## Mean nearest-neighbour distance, degree of spin polarisation near the Fermi level and net spin moment per atom for crystals that contain oxygen

Below are the mean nearest-neighbour distance, degree of spin polarisation near the Fermi level and net spin moment per atom of 7 crystals that contain oxygen. These were computed, not measured. We used r2SCAN as run in VASP.

```
crystal             mean nearest-neighbour distance (Å)  degree of spin polarisation (%)  net moment per atom (μB)
La2ScRuO6 (I4/m)                                   2.12                              100                       0.1
Sr2OsGeO6 (Fm-3m)                                  2.07                               98                       0.2
TiVPb2O6 (P4/mmm)                                  2.11                              100                       0.1
FeRuBi2O6 (C2/m)                                   2.03                               88                       0.6
Sr2FePbO6 (I4/m)                                   2.08                               22                       0.4
BaSrRu2O6 (P4/mmm)                                 2.15                               61                       0.4
Ba2ZrRuO6 (P4/mmm)                                 2.20                               83                       0.2
```

A higher degree of spin polarisation near the Fermi level generally went with a smaller net spin moment per atom. This was a tendency, not a strict rule. An exception appeared with FeRuBi2O6. Its degree of spin polarisation near the Fermi level of 88 % exceeded the 22 % of Sr2FePbO6. Its net spin moment per atom of 0.6 μB was nonetheless larger than that of Sr2FePbO6, which was 0.4 μB. The mean degree of spin polarisation near the Fermi level was 60 % for the 3 crystals that contain strontium. It was 93 % for all other crystals.